Crystals of three elements: calculated density, mean nearest-neighbour distance, Poisson's ratio and elastic constant C11

For 9 crystals of three elements, the density, mean nearest-neighbour distance, Poisson's ratio and elastic constant C11 were calculated with PBEsol using VASP 6.6.1, and the results are collected in the table below.

| crystal | structure | density (g/cm³) | mean nearest-neighbour distance (Å) | Poisson's ratio | C11 (GPa) |
|---|---|---|---|---|---|
| SrAlSn | P6_3/mmc | 4.7 | 2.93 | 0.2021 | 100.19 |
| LiInTe2 | I-42d | 4.8 | 2.75 | 0.3251 | 33.37 |
| Mg3GaN | Pm-3m | 3.4 | 2.31 | 0.2156 | 137.00 |
| HfSiC2 | P-4m2 | 7.4 | 1.99 | 0.3998 | 324.46 |
| In4Sb3P | P-4m2 | 5.5 | 2.73 | 0.2935 | 81.70 |
| Ga3As2N | P3m1 | 5.5 | 2.20 | 0.2999 | 128.90 |
| TiAl3Ni4 | Im-3m | 6.2 | 2.51 | 0.3049 | 233.04 |
| KAlSi | half-Heusler | 2.1 | 2.89 | 0.3225 | 92.77 |
| Mg2ZnTe3 | I-4m2 | 4.4 | 2.72 | 0.3406 | 64.57 |

There is a broad tendency for a higher elastic constant C11 to go with a smaller mean nearest-neighbour distance. Compare SrAlSn with Mg2ZnTe3: the former has the higher elastic constant C11, at 100.19 GPa against 64.57 GPa, but its mean nearest-neighbour distance of 2.93 Å is larger than the 2.72 Å of Mg2ZnTe3. In terms of elastic constant C11, the extremes are HfSiC2 (324.46 GPa) and LiInTe2 (33.37 GPa).